**Table of minimum direct gaps: crystals that contain indium**

The minimum direct gaps of 18 crystals that contain indium were computed with VASP, using G0W0@PBE, and are shown in the following table. We took the crystal structures from an earlier relaxation with r2SCAN. The mean atomic mass in the table is not a result of the calculations. It follows directly from the formula.

| crystal | structure | mean atomic mass (u) | minimum direct gap (eV) |
|---|---|---|---|
| GaIn3As2P2 | Pmm2 | 78.2 | 0.702 |
| AlInCu2O4 | P-3m1 | 41.6 | 2.650 |
| InTlSe2 | I4/mcm | 119.3 | 1.354 |
| AlIn2As3 | I-4m2 | 80.2 | 0.938 |
| Al3InO6 | R-3 | 29.2 | 6.224 |
| YScIn2N4 | Cm | 52.4 | 1.804 |
| In2SeS | Pmn2_1 | 85.2 | 2.300 |
| Al3InAsP3 | Pmm2 | 45.5 | 2.146 |
| Al2Ga3InAs6 | P3m1 | 69.0 | 1.044 |
| GaIn3S6 | R3 | 60.7 | 1.169 |
| LaSc4InN6 | C2/m | 43.1 | 2.285 |
| Al2GaInN4 | Pm | 36.8 | 2.782 |
| InAlSb2 | R3m | 96.3 | 0.976 |
| AlIn2As3 | Imm2 | 80.2 | 0.955 |
| AlGaIn4N6 | Cm | 53.3 | 1.165 |
| AlInO3 | I4/mcm | 38.0 | 1.867 |
| ScInO3 | R-3 | 41.6 | 4.855 |
| Ga2InP3 | I-4m2 | 57.9 | 1.910 |

In most cases, the crystals with a larger minimum direct gap are those with a lower mean atomic mass. The tendency does not hold for In2SeS and AlGaIn4N6. With 2.300 eV against 1.165 eV, In2SeS has the larger minimum direct gap, but with 85.2 u against 53.3 u, its mean atomic mass is higher. Although In2SeS and LaSc4InN6 agree closely in minimum direct gap (2.300 eV, 2.285 eV), they differ clearly in mean atomic mass (85.2 u, 43.1 u).